Maximum instantaneous d-shell moment, quasiparticle mass enhancement and maximum lasting d-shell moment in crystals of space group R-3c that contain oxygen from calculations

This table lists the maximum instantaneous d-shell moment, quasiparticle mass enhancement and maximum lasting d-shell moment of 10 crystals of space group R-3c that contain oxygen. The values were calculated with PBEsol+DMFT in w2dynamics 1.1.5 on the bands of Quantum ESPRESSO 7.5. These calculations start from structures that had already been relaxed with r2SCAN. The DMFT results are for the paramagnetic state at 600 K. The mean atomic mass depends only on the chemical formula. It is therefore not a calculated property.

```
crystal,max. instantaneous moment of a d shell (μB),mass enhancement,mean atomic mass (u),max. lasting moment of a d shell (μB)
V2O3,2.06,4.89,30.0,1.63
ScNiO3,1.37,2.71,30.3,0.64
LaNiO3,1.34,2.63,49.1,0.54
NiBiO3,1.37,2.58,63.1,0.62
TiBiO3,1.28,1.64,61.0,0.31
Ti2O3,1.33,1.36,28.7,0.17
LaCuO3,0.94,1.31,50.1,0.10
CaNbO3,1.50,1.28,36.2,0.22
SrNbO3,1.50,1.22,45.7,0.17
Mo2O3,1.63,1.14,48.0,0.00
```

Most crystals with a larger quasiparticle mass enhancement also show a larger maximum lasting d-shell moment. This does not have to hold for every pair. One exception can be seen when Ti2O3 is compared with CaNbO3. Ti2O3 has the larger quasiparticle mass enhancement, 1.36 against 1.28. But its maximum lasting d-shell moment is smaller, 0.17 μB against 0.22 μB.